We calculated the effective electron mass and effective hole mass of 15 crystals that contain germanium with GLLB-SC in GPAW, and the table collects the results. All structures were taken after a relaxation with rev-vdW-DF2. Unlike the other columns, the mean atomic mass comes directly from the formula, not from the calculations.

\begin{tabular}{lrrr}
\hline
crystal & electron mass (mₑ) & mean atomic mass (u) & hole mass (mₑ) \\
\hline
Ge2SbAsTe5 (P3m1) & 0.091 & 109 & 0.047 \\
GeBi2Sb2Te7 (P3m1) & 0.138 & 136 & 0.075 \\
GeBi3SbTe7 (P3m1) & 0.138 & 143 & 0.099 \\
Ge2Bi3SbTe8 (Pm) & 0.144 & 137 & 0.096 \\
GeBi2Sb2Se7 (P-3m1) & 0.152 & 107 & 0.157 \\
GeSnSeS (P2\_1/m) & 0.235 & 76 & 0.294 \\
Ge2SeS (Cc) & 0.268 & 64 & 0.455 \\
Ge2SeS (Pm) & 0.273 & 64 & 0.488 \\
Ge2Pb2TeSe3 (Pm) & 0.314 & 116 & 0.257 \\
Ge4SeS3 (R3m) & 0.318 & 58 & 0.173 \\
GeSnSeS (Pmc2\_1) & 0.331 & 76 & 0.270 \\
Sc2Ge2S5 (P-3m1) & 0.407 & 44 & 0.439 \\
Ge2NCl (Pmn2\_1) & 0.408 & 49 & 0.772 \\
Mg3GeO4 (Cm) & 0.564 & 26 & 2.606 \\
GeSiO3 (R-3) & 1.034 & 30 & 0.633 \\
\hline
\end{tabular}

Among these crystals, Ge2SbAsTe5 has the smallest effective hole mass, 0.047 mₑ, while that of Mg3GeO4 is largest, 2.606 mₑ. Comparing any two crystals, the one with the larger effective electron mass usually has the larger effective hole mass too. For Ge4SeS3 and GeSnSeS (P2_1/m), the effective electron mass is 0.318 mₑ and 0.235 mₑ, and the effective hole mass is 0.173 mₑ and 0.294 mₑ. Here the crystal with the larger effective electron mass has the smaller effective hole mass, against the tendency.